# Films that contain indium: minimum direct gap and mean nearest-neighbour distance

This table holds calculated values for 10 films that contain indium. It gives their minimum direct gap and mean nearest-neighbour distance. r2SCAN in the unnamed code was used.

\begin{tabular}{lrrrr}
\hline
crystal & crystal structure & film & minimum direct gap (eV) & mean nearest-neighbour distance (Å) \\
\hline
GaInO3(100) & C2/m & 6.4 Å & 2.65 & 1.91 \\
InCuO2(11-20) & P3m1 & 3.5 Å & 1.22 & 1.94 \\
In2WO6(001) & P4\_2/mnm & 14.5 Å & 1.88 & 1.96 \\
YSc2InN4(100) & I-4m2 & 4.6 Å & 1.29 & 2.18 \\
Sc4InN5(110) & I4/mmm & 9.1 Å & 1.25 & 2.20 \\
AlGaInP3(010) & Imm2 & 4.0 Å & 2.06 & 2.32 \\
AlInP2(11-20) & P3m1 & 18.0 Å & 1.96 & 2.40 \\
Ga2InAs2P(11-20) & P3m1 & 6.2 Å & 0.93 & 2.43 \\
InP(10-10) & wurtzite & 3.6 Å & 2.10 & 2.49 \\
In5Sb2AsP2(010) & Cm & 4.4 Å & 1.81 & 2.57 \\
\hline
\end{tabular}

The mean nearest-neighbour distance is largest for In5Sb2AsP2(010) (2.57 Å) and smallest for GaInO3(100) (1.91 Å). The mean nearest-neighbour distance varies without a clear pattern as the minimum direct gap changes.